The values of Poisson's ratio and shear modulus in this table are calculated, not measured. They come from PBEsol runs in the unnamed code for 9 crystals of four elements.

```
crystal              Poisson's ratio  shear modulus (GPa)
In2AgBiSe2 (I-4m2)            0.3703                 13.0
Al3AgAs2Se2 (P-4m2)           0.3287                 25.7
La2SiGeO7 (Cm)                0.3805                 27.9
Ga3InSb2P2 (Cm)               0.2599                 35.1
Al4SbAsP2 (Cm)                0.2731                 39.0
Li2NbBiO6 (P4/m)              0.2674                 73.3
Ti2SiGeO8 (I-4m2)             0.3254                 90.2
ScAlInN3 (P-3m1)              0.2390                134.4
TiVMoC2 (R3m)                 0.2597                141.8
```

La2SiGeO7 has the highest Poisson's ratio in the table, at 0.3805. ScAlInN3 has the lowest, at 0.2390. Crystals with a higher Poisson's ratio mostly have a lower shear modulus. The tendency has exceptions.

Compare Ti2SiGeO8 with Ga3InSb2P2. The Poisson's ratio of Ti2SiGeO8 is higher, at 0.3254 versus 0.2599. Its shear modulus, at 90.2 GPa versus 35.1 GPa, is higher all the same. Ga3InSb2P2 and TiVMoC2 are close in Poisson's ratio: 0.2599 and 0.2597. In shear modulus they are far apart: 35.1 GPa and 141.8 GPa.